Values of electron affinity, mean nearest-neighbour distance and ionisation energy for a set of films with (11-20) faces

Here are 16 films with (11-20) faces with their electron affinity, mean nearest-neighbour distance and ionisation energy, calculated with PBE using the unnamed code.

```
crystal	crystal structure	film	electron affinity (eV)	mean nearest-neighbour distance (Å)	ionisation energy (eV)
Ba3SbN(11-20)	P6_3/mmc	15.2 Å	1.93	2.842	2.3
Na6BiSb(11-20)	P-6m2	5.4 Å	2.56	3.102	3.0
BaSr2MgO4(11-20)	–	8 Å, Mg at the surface	2.13	2.192	3.8
Sb(11-20)	R-3m	6.6 Å	4.39	2.801	4.7
LuYSe2F2(11-20)	R-3m	6.1 Å	2.92	2.456	4.8
GaIn3As4(11-20)	R3m	8.6 Å	4.08	2.589	4.9
AlGa2In2As5(11-20)	R3m	6.3 Å	4.60	2.529	5.1
Al4SbAsP2(11-20)	R3m	6.1 Å	5.03	2.412	5.1
CdHg2Te2Se(11-20)	P3m1	9.2 Å	4.36	2.734	5.2
Hg3TeS2(11-20)	P3m1	6.6 Å	4.59	2.586	5.4
Al2Ga3P5(11-20)	R3m	3.9 Å	3.73	2.304	5.8
CdHgS2(11-20)	P3m1	6.3 Å	4.32	2.490	6.0
ZnS(11-20)	wurtzite	5.8 Å	3.52	2.292	6.2
KSbO3(11-20)	R-3	11.0 Å	3.96	2.118	6.3
ScInO3(11-20)	R3c	5.5 Å	4.54	2.043	6.5
PdPtF6(11-20)	R-3	13.2 Å	7.91	1.962	7.9
```

Broadly speaking, a crystal with a higher ionisation energy has a smaller mean nearest-neighbour distance, but the pattern is not strict. Hg3TeS2(11-20) doesn't follow this. Its ionisation energy is higher than that of BaSr2MgO4(11-20) (5.4 eV against 3.8 eV), yet its mean nearest-neighbour distance, 2.586 Å, is larger than the 2.192 Å of BaSr2MgO4(11-20). CdHg2Te2Se(11-20) and LuYSe2F2(11-20) are another exception: CdHg2Te2Se(11-20) has the higher ionisation energy (5.2 eV against 4.8 eV), yet its mean nearest-neighbour distance is larger than that of LuYSe2F2(11-20) (2.734 Å against 2.456 Å). Of all the crystals here, Na6BiSb(11-20) has the largest mean nearest-neighbour distance (3.102 Å) and PdPtF6(11-20) the smallest (1.962 Å).